**Product of resistivity and mean free path, Drude plasma energy, density and formation energy for a set of crystals of two elements**

The table below lists the product of resistivity and mean free path, Drude plasma energy, density and formation energy of 12 crystals of two elements. All values were calculated with PBEsol in VASP 6.6.1.

| crystal | structure | resistivity × mean free path (×10⁻¹⁶ Ω m²) | Drude plasma energy (eV) | density (g/cm³) | formation energy (eV/atom) |
|---|---|---|---|---|---|
| Ta5W | Cmmm | 5.483 | 7.5 | 17.4 | -0.0256 |
| NbW2 | I4/mmm | 9.202 | 7.1 | 15.7 | -0.0707 |
| AgAu | Pmmn | 8.871 | 8.3 | 15.1 | -0.0426 |
| YIr2 | cubic Laves | 25.244 | 2.5 | 14.9 | -0.7979 |
| Hf2S | P6_3/mmc | 21.334 | 3.2 | 11.5 | -1.1178 |
| ZrPb3 | I4/mmm | 14.032 | 4.8 | 11.4 | 0.0171 |
| NbMo | P2_1/m | 6.582 | 8.0 | 9.6 | -0.0886 |
| Ni3Cu | P-6m2 | 6.378 | 5.6 | 9.4 | 0.0343 |
| NiS | NiAs type | 10.557 | 4.7 | 5.9 | -0.3851 |
| MgIn2 | Cmmm | 7.786 | 9.6 | 5.9 | -0.0431 |
| TiH2 | I4/mmm | 15.030 | 3.2 | 4.0 | -0.5959 |
| Li3Ga2 | R-3m | 15.253 | 5.7 | 3.6 | -0.3393 |

Looking at the density column, the largest value is 17.4 g/cm³ for Ta5W and the smallest is 3.6 g/cm³ for Li3Ga2. In this table there is no clear relation between the product of resistivity and mean free path and the density.